# Crystals of space group Imm2: band gaps

Listed are 7 crystals of space group Imm2 and their band gaps. The calculations used PBE and were carried out in GPAW. Relaxation of the structures was done earlier, using PBEsol. Unlike the other columns, the mean atomic mass needs no calculation. The formula fixes it.

| crystal | band gap (eV) | mean atomic mass (u) |
|---|---|---|
| SiGeSnCO8 | 2.1 | 30 |
| Al4GaSb5 | 1.0 | 79 |
| AlGaTlP3 | 0.9 | 66 |
| K3AuH4O4 | 0.3 | 32 |
| Al3AsN2 | 0.0 | 31 |
| Ga3AsN2 | 0.0 | 52 |
| In3AsN2 | 0.0 | 75 |

Knowing the mean atomic mass of a crystal here says little about its band gap.